We calculated the Poisson's ratio, bulk modulus, volume per atom and shear modulus of 11 crystals of space group Cm that contain nitrogen. The method was MACE-MPA-0, and the runs were done in MACE 0.3.16.

| crystal | Poisson's ratio | bulk modulus (GPa) | volume per atom (Å³) | shear modulus (GPa) |
|---|---|---|---|---|
| AlGa3Sb2N2 | 0.34 | 48 | 19.068 | 17 |
| YAl3PN3 | 0.30 | 134 | 14.103 | 61 |
| ScAlGaIn3N6 | 0.30 | 124 | 14.074 | 57 |
| YSc3Ga2N6 | 0.33 | 112 | 13.877 | 44 |
| ScGa3In2N6 | 0.29 | 122 | 13.559 | 60 |
| ScAlGa6In4N12 | 0.29 | 127 | 13.184 | 61 |
| Hf2Ti2NbN5 | 0.31 | 261 | 10.792 | 116 |
| TiNbMo2N4 | 0.36 | 286 | 10.469 | 85 |
| ZrCrCN | 0.28 | 206 | 10.314 | 105 |
| Nb3V2N5 | 0.32 | 330 | 10.191 | 132 |
| TaV2N3 | 0.32 | 291 | 9.543 | 115 |

AlGa3Sb2N2 has the largest volume per atom here, 19.068 Å³. TaV2N3 has the smallest, 9.543 Å³. Put the shear modulus next to the volume per atom. Where the shear modulus is higher, the volume per atom is mostly smaller. Not every pair follows this. For YAl3PN3, the shear modulus is 61 GPa, above the 44 GPa of YSc3Ga2N6. But the volume per atom of YAl3PN3 is 14.103 Å³, which is larger than the 13.877 Å³ of YSc3Ga2N6. Here is another exception. Hf2Ti2NbN5 has the higher shear modulus, 116 GPa against 105 GPa for ZrCrCN. Still, its volume per atom is larger: 10.792 Å³ against 10.314 Å³. Look at the 4 crystals that contain aluminium. On average their volume per atom is 15.107 Å³. For the rest it is 11.249 Å³. Calculations like these do not tell us whether all of these crystals can be made. Some of them exist only on paper.